### Table of minimum direct gaps for crystals that contain hafnium

For 7 crystals that contain hafnium I computed minimum direct gaps at the optB88-vdW level in CP2K 2026.2. The table gives the values. For the structures, I used those obtained earlier by relaxation with PBEsol. Unlike the other values, the mean atomic mass follows from the formula alone.

```
crystal           structure  mean atomic mass (u)  minimum direct gap (eV)
HfV2O7                 Pa-3                    39                     2.64
HfTiO4               P2_1/m                    48                     3.61
HfTiO4                   Pc                    48                     3.39
CaHfO3     cubic perovskite                    53                     4.21
SrHfO3     cubic perovskite                    63                     4.29
Cs2HfCl6              Fm-3m                    73                     4.23
NaHfCuSe3              Pnma                    84                     0.43
```

Of all the crystals, SrHfO3 has the largest minimum direct gap, at 4.29 eV, and NaHfCuSe3 has the smallest, at 0.43 eV. Within this set, the minimum direct gap does not follow the mean atomic mass in any recognizable manner.